# Calculated formation energy and minimum direct gap of crystals that contain oxygen

For 11 crystals that contain oxygen, the formation energy and minimum direct gap were calculated with PBE+D3. The calculations were performed with CP2K 2026.2, and the results are collected in the table. Mean atomic masses were obtained from the chemical formulas rather than from the calculations.

```
crystal    structure  mean atomic mass (u)  formation energy (eV/atom)  minimum direct gap (eV)
LiGaH4O4        P2/m                  14.5                     −1.3882                      3.2
Cd4SiSnO8      F-43m                  51.7                     −1.4832                      0.4
NaGaH4O4        P2/m                  16.1                     −1.3339                      2.9
LaLuO3          P3m1                  72.4                     −3.4119                      4.4
AlHO2         Cmc2_1                  15.0                     −2.3580                      5.4
Al2SiO5          P-1                  20.3                     −2.9517                      5.7
ZnCdSn2O4       I4mm                  59.9                     −1.0502                      1.1
Al2O3           C2/m                  20.4                     −3.0397                      4.8
MgO        rock salt                  20.2                     −2.7918                      4.7
GaAgH4O4        P2/m                  24.6                     −0.9941                      1.0
Ca5Se4O       I4/mmm                  53.2                     −2.1366                      2.0
```

The largest minimum direct gap in the table is found for Al2SiO5, at 5.7 eV, and the smallest for Cd4SiSnO8, at 0.4 eV. Where the minimum direct gap is larger, the formation energy is mostly lower. This trend is not followed by AlHO2 and LaLuO3. For AlHO2, the minimum direct gap is 5.4 eV and the formation energy is −2.3580 eV/atom, while for LaLuO3 they are 4.4 eV and −3.4119 eV/atom. Thus the minimum direct gap of AlHO2 is larger, but its formation energy is higher. Averaged over the 3 crystals that contain aluminium, the minimum direct gap is 5.3 eV. For the other crystals, the average is 2.5 eV.